### Crystals that contain oxygen: density, bulk modulus, shear modulus and band gap

This table holds density, bulk modulus, shear modulus and band gap of 9 crystals that contain oxygen. None of it is measured. I calculated everything with PBE+D3(BJ) in VASP 6.6.1.

| crystal | structure | density (g/cm³) | bulk modulus (GPa) | shear modulus (GPa) | band gap (eV) |
|---|---|---|---|---|---|
| LiHO | R3m | 1.784 | 53.47 | 27.43 | 4.951 |
| SiGeCO2 | C222_1 | 4.214 | 68.74 | 56.31 | 2.124 |
| Mg3CdO4 | P-43m | 4.001 | 115.84 | 36.63 | 2.099 |
| CdH2O2 | P-3m1 | 4.853 | 48.86 | 23.78 | 1.658 |
| NiO2 | P-3m1 | 4.985 | 67.21 | 41.15 | 0.789 |
| Bi2Se2O | P4/nmm | 8.250 | 63.60 | 24.46 | 0.778 |
| ZnSn3O4 | Amm2 | 5.784 | 34.79 | 20.64 | 0.749 |
| CuO | P4_2/mmc | 6.033 | 153.26 | 21.63 | 0.000 |
| HfSiO | P4/nmm | 9.645 | 188.72 | 119.41 | 0.000 |

Crystals with a larger band gap mostly have a lower density. Compare SiGeCO2 and Mg3CdO4. The band gap of SiGeCO2 is larger (2.124 eV against 2.099 eV), but its density, 4.214 g/cm³, is higher than that of Mg3CdO4, 4.001 g/cm³.